**Computed minimum direct gaps of crystals that contain molybdenum**

Here we have 12 crystals that contain molybdenum. Their minimum direct gaps were computed with GLLB-SC, using GPAW 26.7.0. The structures used here had already been relaxed with PBE. The formula alone gives the mean atomic mass, so that column does not depend on the calculations.

| crystal | structure | mean atomic mass (u) | minimum direct gap (eV) |
|---|---|---|---|
| CaMoO4 | I4_1/a | 33.34 | 5.471 |
| HfMoO5 | Pm | 50.63 | 2.040 |
| WMoO6 | P4/mmm | 46.97 | 1.503 |
| WMoO6 | Amm2 | 46.97 | 3.018 |
| MoTe3O12 | R-3 | 41.92 | 3.349 |
| WMo2TeO12 | I4mm | 43.46 | 2.548 |
| MoSBr | F-43m | 69.30 | 1.562 |
| MgMoPb2O6 | I4/m | 63.06 | 3.254 |
| MoTeBr | F-43m | 101.15 | 1.024 |
| Na2MoO4 | spinel | 29.42 | 6.709 |
| Ca2WMoO8 | C2 | 40.66 | 5.360 |
| WMoO6 | P4mm | 46.97 | 1.498 |

Of all entries, Na2MoO4 has the largest minimum direct gap, at 6.709 eV, and MoTeBr the smallest, at 1.024 eV. On the whole, a crystal with a larger minimum direct gap usually has a lower mean atomic mass. The tendency does not hold for MgMoPb2O6 and WMoO6 (P4/mmm). The minimum direct gap is 3.254 eV for MgMoPb2O6 and 1.503 eV for WMoO6 (P4/mmm), while the mean atomic mass is 63.06 u and 46.97 u respectively, so the mean atomic mass of MgMoPb2O6 is higher.